**Computed values for crystals that contain lanthanum: shear modulus and density**

Calculations with PBEsol, performed in SIESTA 5.4.2, provide the shear modulus and density of 20 crystals that contain lanthanum, which are shown in the table.

\begin{tabular}{lrr}
\hline
crystal & shear modulus (GPa) & density (g/cm³) \\
\hline
LaAs (zinc blende) & 2.60 & 4.7 \\
LaAs (P6\_3/mmc) & 11.97 & 5.1 \\
La2Br3F3 (P-6) & 14.71 & 5.6 \\
LaMg2Ag (Heusler) & 18.89 & 5.3 \\
LaPb3 (Cu3Au type) & 19.04 & 10.7 \\
LaTl3 (Cu3Au type) & 22.14 & 11.2 \\
La3In (Cu3Au type) & 22.37 & 7.0 \\
La3AlGe (Pm-3m) & 22.63 & 4.8 \\
La3InSi (Pm-3m) & 22.70 & 5.3 \\
La3Pb (Cu3Au type) & 24.14 & 8.1 \\
LaZn (CsCl type) & 26.01 & 6.8 \\
LaSn3 (Cu3Au type) & 27.42 & 7.6 \\
LaMg3 (Fm-3m) & 27.77 & 3.4 \\
Li2LaPb (Heusler) & 29.60 & 6.8 \\
LaIn3 (Cu3Au type) & 31.36 & 7.7 \\
La3ZrO (Pm-3m) & 34.92 & 6.9 \\
LaGa3 (Cu3Au type) & 40.12 & 6.8 \\
LaCN2F (Cmcm) & 42.94 & 5.0 \\
LaCoSeO2 (Pmm2) & 45.54 & 6.6 \\
La3InN (Pm-3m) & 46.94 & 6.9 \\
\hline
\end{tabular}

The highest shear modulus in the table belongs to La3InN (46.94 GPa), while LaAs (zinc blende) has the lowest (2.60 GPa). Sorting the crystals by density reveals no consistent pattern in their shear modulus. Little separates LaAs (P6_3/mmc) and LaCN2F in density (5.1 g/cm³ and 5.0 g/cm³), but their shear modulus clearly differs, at 11.97 GPa and 42.94 GPa respectively. The shear modulus decreases steadily along the series LaGa3 40.12 GPa, LaIn3 31.36 GPa, LaTl3 22.14 GPa, in which one element is replaced by the next one down its group.